## Density and volume per atom computed for crystals that contain hydrogen

The table lists the density and volume per atom of 19 crystals that contain hydrogen, calculated with PBE in VASP. Unlike the other columns, the mean atomic mass is fixed by the formula alone.

| crystal | density (g/cm³) | volume per atom (Å³) | mean atomic mass (u) |
|---|---|---|---|
| NaH6 (P1) | 0.5 | 14.7 | 4.15 |
| AlH5 (Amm2) | 1.0 | 8.6 | 5.34 |
| CaH8 (Cmm2) | 0.6 | 14.2 | 5.35 |
| NaH2 (P-6m2) | 1.1 | 13.1 | 8.34 |
| Mg3H2 (Pm-3m) | 1.5 | 16.3 | 14.99 |
| NiH3 (Cu3Au type) | 5.4 | 4.8 | 15.43 |
| Na2H (I4/mmm) | 0.9 | 28.0 | 15.66 |
| CuH3 (P4/mmm) | 5.2 | 5.3 | 16.64 |
| CuMoH6 (P-6m2) | 4.1 | 8.4 | 20.69 |
| NiH2Cl (Amm2) | 2.5 | 15.8 | 24.04 |
| CaHfH6 (Fm-3m) | 2.6 | 17.6 | 28.08 |
| AlHCl4 (P-6m2) | 2.0 | 23.8 | 28.30 |
| Zr2H3 (R-3m) | 4.9 | 12.7 | 37.09 |
| LaTiH3 (P4/mmm) | 4.4 | 14.2 | 37.96 |
| HfH3Cl (Cmcm) | 4.9 | 14.7 | 43.39 |
| BaH2 (P3m1) | 3.4 | 22.4 | 46.45 |
| Hf2H5 (P4mm) | 10.3 | 8.3 | 51.72 |
| Sn3H2 (R-3c) | 6.0 | 19.9 | 71.63 |
| TaH (WC type) | 14.1 | 10.7 | 90.98 |

TaH has the highest density in the table, 14.1 g/cm³, and NaH6 has the lowest density, 0.5 g/cm³. There is a tendency for the mean atomic mass to be higher when the density is higher. NiH3 and AlHCl4 run counter to this tendency. The density of NiH3 (5.4 g/cm³) exceeds that of AlHCl4 (2.0 g/cm³), whereas the mean atomic mass of NiH3 (15.43 u) is lower than that of AlHCl4 (28.30 u). Comparing AlHCl4 with NiH3, the heavier atoms point to a higher density for AlHCl4. The larger volume per atom of AlHCl4, 23.8 Å³ against 4.8 Å³, reverses this and makes AlHCl4 the less dense crystal. The 3 crystals that contain sodium have a mean density of 0.8 g/cm³, the others a mean of 4.6 g/cm³.